Crystals that contain yttrium, computed effective electron mass, band gap and effective hole mass

The table lists effective electron mass, band gap and effective hole mass for 11 crystals that contain yttrium, calculated with PBE in CP2K.

```
crystal        structure  electron mass (mₑ)  band gap (eV)  hole mass (mₑ)
La2YScO6            P3m1                1.29            3.3           4.000
YTaO4             I4_1md                1.02            3.3           2.043
LuYSe2F2            R-3m                0.51            1.8           0.414
YSc2InN4            P2/m                0.29            0.8           0.424
Y3Sc2Al6InN12       P31m                0.28            2.0           1.080
Ca2YInTe5           P2_1                0.28            0.8           0.385
Y3Sc2InN6             Cm                0.26            0.5           0.398
YSc2GaN4            P2/m                0.24            0.6           0.351
YBiTeO2             I4mm                0.18            0.8           0.369
YAlGaN3             Imm2                0.18            1.4           0.419
YIn4N5              I4/m                0.09            0.4           0.570
```

Crystals with a larger band gap mostly have a larger effective electron mass as well. YBiTeO2 and Y3Sc2InN6 break the pattern. Band gap: 0.8 eV for YBiTeO2, 0.5 eV for Y3Sc2InN6. Effective electron mass: 0.18 mₑ for YBiTeO2, 0.26 mₑ for Y3Sc2InN6, so the effective electron mass of YBiTeO2 is smaller. The same break in the trend shows for YAlGaN3 and YSc2InN4. The band gap of YAlGaN3 is larger, 1.4 eV against 0.8 eV, while its effective electron mass (0.18 mₑ) is smaller than that of YSc2InN4 (0.29 mₑ). For the 3 crystals that contain oxygen, the mean band gap comes to 2.5 eV. The other crystals give 1.0 eV.